### The effective electron mass and band gap of crystals that contain oxygen as calculated

Here we gather the calculated effective electron mass and band gap of 11 crystals that contain oxygen. Every value was obtained with LDA using FLEUR. It should be kept in mind that the geometries come from a prior relaxation with PBEsol.

```
crystal            structure  electron mass (mₑ)  band gap (eV)
ZrHf3O8                P-42m                 0.8           4.26
BaTiO3                   R3m                 1.0           2.28
CdSnO3                   R3c                 0.1           0.69
Li3Al2GaO6              C2/m                 0.5           5.16
GaAgO2              P6_3/mmc                 0.3           0.69
AlInO3                   R32                 0.3           2.48
CuScO2                  R-3m                 0.7           2.22
BaZrO3      cubic perovskite                 0.5           3.14
LiCoO2                  R-3m                 1.6           0.91
YGaO3                    R3c                 0.5           3.76
HfTiSn2O8              I-42m                 0.5           2.30
```

In this table, the effective electron mass and the band gap show no clear relation to each other.

Calculations with LDA usually underestimate band gaps, so the values here are likely smaller than measured ones.